We report the mean nearest-neighbour distance, formation energy and minimum direct gap of 8 crystals that contain titanium, calculated at the PBE+D3(BJ) level with GPAW.

| crystal | structure | mean nearest-neighbour distance (Å) | formation energy (eV/atom) | minimum direct gap (eV) |
|---|---|---|---|---|
| TiSn4SeS9 | P3m1 | 2.554 | -0.69 | 0.320 |
| ZrTiCl8 | P2 | 2.325 | -1.81 | 2.495 |
| Hf3TiS8 | P-3m1 | 2.484 | -1.62 | 0.483 |
| HfTiS6 | Pm | 2.300 | -1.25 | 0.651 |
| ZrHf2Ti2S10 | C2 | 2.458 | -1.57 | 0.679 |
| HfTiF8 | P2 | 1.887 | -3.44 | 4.660 |
| MgTiO3 | P4mm | 1.883 | -2.75 | 3.216 |
| ZrTiBr2N2 | Pmm2 | 2.259 | -1.62 | 1.047 |

In this set, the formation energy spans -3.44 eV/atom (HfTiF8) to -0.69 eV/atom (TiSn4SeS9). The formation energy and the minimum direct gap broadly move in opposite directions: where the formation energy is higher, the minimum direct gap is mostly smaller.

The trend does not hold for ZrHf2Ti2S10 and Hf3TiS8. Although ZrHf2Ti2S10 has the higher formation energy (-1.57 eV/atom versus -1.62 eV/atom), its minimum direct gap of 0.679 eV is larger than the 0.483 eV of Hf3TiS8. The mean formation energy comes to -1.28 eV/atom across the 4 crystals that contain sulfur, and to -2.41 eV/atom across the others.